Sheets that contain hydrogen: effective electron mass, band gap, electron affinity and energy above the bulk

For 8 sheets that contain hydrogen, effective electron mass, band gap, electron affinity and energy above the bulk were calculated with rev-vdW-DF2 in VASP and are tabulated below.

| crystal | form | electron mass (mₑ) | band gap (eV) | electron affinity (eV) | energy above the bulk (J/m²) |
|---|---|---|---|---|---|
| LiH2NO3 | single layer | 3.10 | 2.509 | 3.91 | 0.6 |
| ScHO2 | 2 layers | 0.92 | 3.933 | 1.54 | 0.8 |
| MgH2O2 | 2 layers | 0.80 | 3.079 | 1.53 | 0.5 |
| NiH2O2 | 2 layers | 0.76 | 0.833 | 1.76 | 0.6 |
| As3H5O10 | single layer | 0.71 | 3.299 | 4.65 | 0.6 |
| CdH2O2 | single layer | 0.44 | 2.125 | 2.50 | 0.5 |
| Si3H | single layer | 0.22 | 0.896 | 3.92 | 0.2 |
| GeH | 3 layers | 0.04 | 0.838 | 4.23 | 0.2 |

Among these crystals, LiH2NO3 shows the largest effective electron mass and GeH the smallest, with 3.10 mₑ and 0.04 mₑ. A larger effective electron mass tends to go with a higher energy above the bulk. MgH2O2 and As3H5O10 run against this trend. The effective electron mass of MgH2O2 is larger (0.80 mₑ against 0.71 mₑ), but its energy above the bulk is lower (0.5 J/m² against 0.6 J/m²).